For 11 crystals of space group I-4m2 I calculated the maximum zone-centre phonon frequency without LO shift and volume per atom with SevenNet-l3i5, using SevenNet, and collected the results below.

```
crystal     max. phonon at Γ, no LO shift (cm⁻¹)  volume per atom (Å³)
ScTaSi2O8                                1007.86                10.649
YTaSi2O8                                 1036.13                11.321
Sc3Ti2N3O4                                832.16                11.430
HfSiO4                                    775.50                11.529
LaTaSi2O8                                1020.67                12.035
Ag2PdGeO4                                 610.86                12.653
YTaO4                                     683.71                15.087
HfTaNiSi2                                 504.31                15.836
BaNiCuAs2                                 204.97                20.590
GeSb2S4                                   217.23                23.754
Al2BSb3                                   425.03                25.992
```

The maximum zone-centre phonon frequency without LO shift runs from 204.97 cm⁻¹ for BaNiCuAs2 up to 1036.13 cm⁻¹ for YTaSi2O8. There is a rough inverse trend. A higher maximum zone-centre phonon frequency without LO shift usually comes with a smaller volume per atom.

Compare LaTaSi2O8 and Sc3Ti2N3O4: LaTaSi2O8 has a maximum zone-centre phonon frequency without LO shift of 1020.67 cm⁻¹ and Sc3Ti2N3O4 one of 832.16 cm⁻¹, so LaTaSi2O8 has the higher maximum zone-centre phonon frequency without LO shift. Its volume per atom is larger, though: 12.035 Å³ for LaTaSi2O8, 11.430 Å³ for Sc3Ti2N3O4. The same thing happens with Al2BSb3 and BaNiCuAs2. With 425.03 cm⁻¹, Al2BSb3 has the higher maximum zone-centre phonon frequency without LO shift (against 204.97 cm⁻¹ for BaNiCuAs2), but its volume per atom is larger: 25.992 Å³ against 20.590 Å³. Splitting the table: 7 crystals contain oxygen, and their mean maximum zone-centre phonon frequency without LO shift is 852.41 cm⁻¹, against 337.88 cm⁻¹ for the remaining ones.